### Table of density, density of states near the Fermi level and mean nearest-neighbour distance for crystals of space group P4/mmm that contain molybdenum

This table holds calculated values for 10 crystals of space group P4/mmm that contain molybdenum. It gives their density, density of states near the Fermi level and mean nearest-neighbour distance. LAK in VASP was used. The mean atomic mass comes from the formula, not from the calculations.

\begin{tabular}{lrrrr}
\hline
crystal & mean atomic mass (u) & density (g/cm³) & DOS within 0.2 eV of the Fermi level (states/eV per atom) & mean nearest-neighbour distance (Å) \\
\hline
CrMoO6 & 30.5 & 3.934 & 0.446 & 1.84 \\
Al5Mo3 & 52.8 & 5.689 & 0.570 & 2.71 \\
NbAl2Ni4Mo & 59.7 & 7.405 & 0.505 & 2.58 \\
TiTa2Mo3 & 116.3 & 11.284 & 1.210 & 2.81 \\
Ta2VMo3 & 116.8 & 11.671 & 0.835 & 2.77 \\
Ta2NbMo3 & 123.8 & 11.774 & 0.768 & 2.83 \\
NbPtMo2 & 120.0 & 11.969 & 0.952 & 2.77 \\
WMo3 & 117.9 & 12.030 & 0.477 & 2.77 \\
Ta2WMo3 & 138.9 & 13.571 & 0.462 & 2.79 \\
TaW2Mo & 161.1 & 15.815 & 0.339 & 2.80 \\
\hline
\end{tabular}

The mean atomic mass and the mean nearest-neighbour distance tend to rise together. A higher mean atomic mass mostly goes with a larger mean nearest-neighbour distance. Compare NbPtMo2 and TiTa2Mo3. NbPtMo2 has a higher mean atomic mass, 120.0 u against 116.3 u. Yet its mean nearest-neighbour distance is smaller, 2.77 Å against 2.81 Å.

TaW2Mo and Ta2NbMo3 are another exception. TaW2Mo has the higher mean atomic mass (161.1 u against 123.8 u), but its mean nearest-neighbour distance is smaller: 2.80 Å against 2.83 Å. The mean nearest-neighbour distance ranges from 1.84 Å for CrMoO6 to 2.83 Å for Ta2NbMo3.